## Calculated density and volume per atom, crystals of space group C2/m

We calculate density and volume per atom for 9 crystals of space group C2/m with r2SCAN, running VASP, and list the results below. The mean atomic mass follows from the formula of each crystal and is no output of the calculations.

```
crystal    density (g/cm³)  mean atomic mass (u)  volume per atom (Å³)
ZrVC2                6.269                 41.55                11.005
Ta2NbAl9             6.169                 58.14                15.649
MgZnGeO4             4.858                 32.33                11.052
NbRe2Mo             14.879                140.32                15.659
Li2CO3               2.321                 12.31                 8.809
Mg3SbAs              3.771                 53.92                23.746
Ti5C2N3              5.191                 30.54                 9.768
LaYSi2O7             4.355                 36.00                13.725
Cd2Pb3Te5            7.663                148.44                32.167
```

The volume per atom is largest for Cd2Pb3Te5 (32.167 Å³) and smallest for Li2CO3 (8.809 Å³). The volume per atom and the mean atomic mass tend to rise together here: a larger volume per atom usually comes with a higher mean atomic mass. Not every pair follows the pattern. For MgZnGeO4 and ZrVC2, the volumes per atom are 11.052 Å³ and 11.005 Å³, so MgZnGeO4 has the larger volume per atom, yet the mean atomic masses are 32.33 u and 41.55 u, and the mean atomic mass of MgZnGeO4 is the lower one. Mean volume per atom: 9.861 Å³ for the 3 crystals that contain carbon, 18.666 Å³ for all others.